**Computed band gap, ionisation energy and electron affinity of films that contain phosphorus**

I calculated the band gap, ionisation energy and electron affinity of 7 films that contain phosphorus with PBE+D3(BJ) in SIESTA, and the results are in the table below. I should mention that the geometries were relaxed with r2SCAN before these calculations were done.

\begin{tabular}{lrrrrr}
\hline
crystal & crystal structure & film & band gap (eV) & ionisation energy (eV) & electron affinity (eV) \\
\hline
CsCd4P3(11-20) & R-3m & 6.5 Å & 0.35 & 3.815 & 3.461 \\
Ga6Sb2AsP3(100) & C2 & 12.3 Å & 0.93 & 4.769 & 3.838 \\
InB3Sb2P2(11-20) & R3m & 7.4 Å & 0.63 & 4.881 & 4.254 \\
In5Sb2AsP2(010) & Cm & 4.4 Å & 1.61 & 4.955 & 3.348 \\
In3AsP2(11-20) & P3m1 & 8.5 Å & 1.30 & 4.997 & 3.699 \\
MgGeP2(010) & Pna2\_1 & 12.2 Å & 1.45 & 5.293 & 3.839 \\
Al2AsP(11-20) & R3m & 3.9 Å & 2.20 & 5.685 & 3.488 \\
\hline
\end{tabular}

- Of all the crystals here, Al2AsP(11-20) has the largest band gap (2.20 eV), while CsCd4P3(11-20) has the smallest (0.35 eV).
- Crystals with a higher ionisation energy mostly have a larger band gap as well.
- This does not hold for InB3Sb2P2(11-20) and Ga6Sb2AsP3(100). Although InB3Sb2P2(11-20) has a higher ionisation energy, 4.881 eV against 4.769 eV, its band gap of 0.63 eV is smaller than the 0.93 eV of Ga6Sb2AsP3(100).
- InB3Sb2P2(11-20) and In5Sb2AsP2(010) have nearly the same ionisation energy (4.881 eV and 4.955 eV), but clearly different band gaps: 0.63 eV against 1.61 eV.